## Defect formation energy, maximum shift of a host atom and outward shift of the neighbours for a set of point defects in crystals that contain gallium

The table below lists the defect formation energy, maximum shift of a host atom and outward shift of the neighbours of 18 point defects in crystals that contain gallium, all calculated with PET-MAD-S 1.6 in UPET.

```
crystal       crystal structure                                                defect  defect formation energy (eV)  max. shift of a host atom (Å)  mean outward shift of neighbours (Å)
Ga2SbAs                   P-4m2                   Sb-on-As antisite, cell of 32 atoms                         0.363                           0.13                                 0.133
Nb6AlGa                    Pm-3                   Nb-on-Ga antisite, cell of 32 atoms                         1.177                           0.02                                 0.020
GaAlSb2                    P3m1                   Al-on-Ga antisite, cell of 36 atoms                        -0.058                           0.01                                 0.004
AlGa2InP4                 I-42m                   Al-on-Ga antisite, cell of 32 atoms                        -0.455                           0.01                                -0.002
Ti6GaPb                   P-6m2     Ga-on-Ti antisite (site 1 of 2), cell of 24 atoms                        -0.041                           0.15                                -0.011
Ga2AsP                      R3m     Ga-on-As antisite (site 2 of 2), cell of 32 atoms                         2.074                           0.03                                -0.013
Ti2AlGa                    Pmmm                          Ga vacancy, cell of 31 atoms                         2.929                           0.03                                -0.015
YScTa2Ga4As4               C222           As vacancy (14-fold site), cell of 23 atoms                         1.688                           0.30                                -0.042
ThGaSi                    I-4m2  Th vacancy (next to 4 Ga and 8 Si), cell of 29 atoms                         3.349                           0.10                                -0.056
ZrTi2Ga4                 I4/mmm                          Ti vacancy, cell of 27 atoms                         2.146                           0.11                                -0.079
AlGaCu2Se4                  I-4            Cu vacancy (site 2 of 2), cell of 39 atoms                         0.125                           0.10                                -0.090
YGa3                 Cu3Au type                    Ga-on-Y antisite, cell of 32 atoms                         4.141                           0.10                                -0.097
GaP                        R-3m                           P vacancy, cell of 27 atoms                         3.105                           0.48                                -0.144
Li3Ga2                     R-3m                          Ga vacancy, cell of 34 atoms                         1.287                           2.20                                -0.145
Al2GaAs3                   Imm2  As vacancy (next to 3 Al and 1 Ga), cell of 29 atoms                         4.027                           0.45                                -0.167
Ga5BAs6                    Pmm2            Ga vacancy (site 3 of 3), cell of 23 atoms                         3.386                           0.26                                -0.215
Ga5InAs6                   P31m            Ga vacancy (site 2 of 2), cell of 35 atoms                         3.505                           0.24                                -0.215
GaTlSeS                       –                   Se vacancy, sheet, cell of 35 atoms                         0.799                           1.00                                -0.299
```

Crystals whose outward shift of the neighbours is larger mostly turn out to have a smaller maximum shift of a host atom. The Sb-on-As antisite in Ga2SbAs and the Ga vacancy in Ti2AlGa are a case where the tendency fails, since the Sb-on-As antisite in Ga2SbAs has the larger outward shift of the neighbours (0.133 Å compared with -0.015 Å) but a maximum shift of a host atom that is larger (0.13 Å compared with 0.03 Å). All defects considered here are neutral, and the energies refer to exchanging atoms with the pure elements.